**The maximum atomic spin moments of crystals that contain tin**

For 14 crystals that contain tin, the maximum atomic spin moments were calculated with r2SCAN, using the unnamed code. The table collects the results. The geometries are those obtained by relaxing each crystal with PBE. The mean atomic mass in the table follows from the formula alone and needs no calculation.

| crystal | max. spin moment of an atom (μB) | mean atomic mass (u) |
|---|---|---|
| Mn5FeSn2 (Amm2) | 3.08 | 71.0 |
| CoAgSnSb (Pmn2_1) | 1.27 | 101.8 |
| RuSnPb2O6 (P4/mmm) | 1.14 | 73.0 |
| CrSn2 (P6_422) | 3.77 | 96.5 |
| Co4GeSn (P-6m2) | 1.70 | 71.2 |
| Na2CoSnO4 (C2/m) | 2.58 | 36.0 |
| Ni3Sn (R-3m) | 0.91 | 73.7 |
| BaSrRuSnO6 (I-4) | 1.16 | 54.1 |
| Ba3Ru2SnO9 (Cmmm) | 1.21 | 58.5 |
| Mn3SnN (R-3m) | 2.90 | 59.5 |
| CoNiSn2 (Pmm2) | 1.29 | 88.8 |
| CdCu2SnO4 (P-3m1) | 0.20 | 52.8 |
| Co3Ag3Sn2 (R-3m) | 1.92 | 92.2 |
| FeAgSnSb (Pmn2_1) | 2.74 | 101.0 |

The largest maximum atomic spin moment belongs to CrSn2 (3.77 μB), the smallest maximum atomic spin moment to CdCu2SnO4 (0.20 μB). For these crystals, the maximum atomic spin moment and the mean atomic mass appear unrelated. Averaged over the 5 crystals that contain oxygen, the maximum atomic spin moment is 1.26 μB. For the remaining crystals it is 2.18 μB.